# Crystals that contain cobalt: net spin moments per atom

Using VASP 6.6.1 with SCAN, we computed the net spin moments per atom of 19 crystals that contain cobalt. The results are listed in the table. The atomic positions and cell shapes came from an earlier relaxation with PBEsol. The mean atomic mass in the table was not a result of the calculations but followed directly from the formula of each crystal.

| crystal | structure | net moment per atom (μB) | mean atomic mass (u) |
|---|---|---|---|
| GdCo5 | P6/mmm | 2.48 | 75.32 |
| FeCo | CsCl type | 2.37 | 57.39 |
| Fe2CoPt | Pmmm | 2.01 | 91.43 |
| Co11Rh | Pmm2 | 1.65 | 62.60 |
| FeCoNi2 | Pmm2 | 1.49 | 58.04 |
| FeCo2B | Pnma | 1.35 | 46.13 |
| Co4Ni3 | I4/mmm | 1.34 | 58.83 |
| AlFeCo2 | Cmmm | 1.27 | 50.17 |
| CoPd | CsCl type | 1.16 | 82.68 |
| Co2NiB | Pnma | 0.77 | 46.84 |
| CoMo | R-3m | 0.76 | 77.44 |
| Co2PdB | Pnma | 0.73 | 58.77 |
| CoNi2O4 | spinel | 0.71 | 34.33 |
| Mg2Co3Pt3C2 | P-4m2 | 0.50 | 83.47 |
| VCo2Pt2Ge | P-6m2 | 0.50 | 105.27 |
| InCoAgPd3 | P3m1 | 0.35 | 100.15 |
| Al4CoNi2Ag | Pmmm | 0.14 | 49.01 |
| CoPt | P4/mmm | 0.00 | 127.01 |
| CoCu2SnS4 | Fmm2 | 0.00 | 54.12 |

Across the table, the mean atomic mass did not follow the net spin moment per atom in any clear way. Averaged over the 5 crystals that contain iron, the net spin moment per atom was 1.70 μB. For the other crystals it was 0.79 μB.